# Calculated densities of states near the Fermi level of crystals of space group P-6m2

Below we give the densities of states near the Fermi level for 13 crystals of space group P-6m2, as calculated with r2SCAN in VASP. A preceding relaxation with rev-vdW-DF2 provides the crystal structures used here. The mean atomic mass does not come from the calculations but follows directly from the formula.

| crystal | DOS within 0.2 eV of the Fermi level (states/eV per atom) | mean atomic mass (u) |
|---|---|---|
| ScB3N4 | 0.13 | 16.68 |
| Ag4NCl | 0.21 | 80.16 |
| Ga2SbCl | 0.23 | 74.16 |
| In2B2AsN3 | 0.27 | 46.03 |
| VMnBr2N2 | 0.35 | 48.95 |
| ScBN2 | 0.37 | 20.95 |
| TaMoS4 | 0.38 | 67.52 |
| TiTeSe | 0.43 | 84.81 |
| BeSiAs2 | 0.49 | 46.74 |
| TaWP2I2 | 0.77 | 113.42 |
| TaNbTe4 | 0.93 | 130.71 |
| WMoAs2I2 | 1.03 | 113.91 |
| TaTeS | 1.12 | 113.54 |

The density of states near the Fermi level and the mean atomic mass follow a common trend: where the density of states near the Fermi level is higher, the mean atomic mass is usually higher too. Compared with Ag4NCl, ScBN2 has a higher density of states near the Fermi level (0.37 states/eV per atom against 0.21 states/eV per atom), yet a lower mean atomic mass (20.95 u against 80.16 u), contrary to the trend. The density of states near the Fermi level ranges from 0.13 states/eV per atom for ScB3N4 to 1.12 states/eV per atom for TaTeS.

These calculations do not show whether all of these crystals can be made, and some of them exist only on paper.